## Table of maximum atomic spin moment, formation energy and volume per atom for crystals that contain gallium

VASP was used with PBE to calculate maximum atomic spin moment, formation energy and volume per atom. The calculations cover 8 crystals that contain gallium. The table below gives the results.

```
crystal       structure  max. spin moment of an atom (μB)  formation energy (eV/atom)  volume per atom (Å³)
ZrMn6GaSn5        P-6m2                               2.3                       -0.12                 16.89
Y2Mn12GaGe11       P6mm                               2.1                       -0.30                 14.57
Y4CrGa16Co2      P4/mmm                               1.5                       -0.47                 17.85
Lu8Ga3Co         P6_3mc                               0.0                       -0.43                 23.43
VMnGaSn2           Cmce                               2.6                       -0.05                 17.78
Ta2Ga2Co5Ge3       Cmcm                               0.0                       -0.04                 14.16
SrGa9Co2         P6/mmm                               0.0                       -0.32                 17.78
V3Mn3Ga5       P6_3/mmc                               2.7                       -0.11                 14.38
```

Of all crystals in the table, Ta2Ga2Co5Ge3 has the highest formation energy, with -0.04 eV/atom. Y4CrGa16Co2 has the lowest, with -0.47 eV/atom. Crystals with a higher formation energy mostly have a smaller volume per atom. Compare VMnGaSn2 with Y2Mn12GaGe11. The formation energy is -0.05 eV/atom for VMnGaSn2 and -0.30 eV/atom for Y2Mn12GaGe11, so it is higher for VMnGaSn2. The volume per atom is 17.78 Å³ for VMnGaSn2 and 14.57 Å³ for Y2Mn12GaGe11, which is larger for VMnGaSn2. The 4 crystals that contain manganese have a mean formation energy of -0.14 eV/atom. The other crystals have a mean formation energy of -0.32 eV/atom. The results say nothing about whether every crystal can be made. Some of these crystals exist only on paper.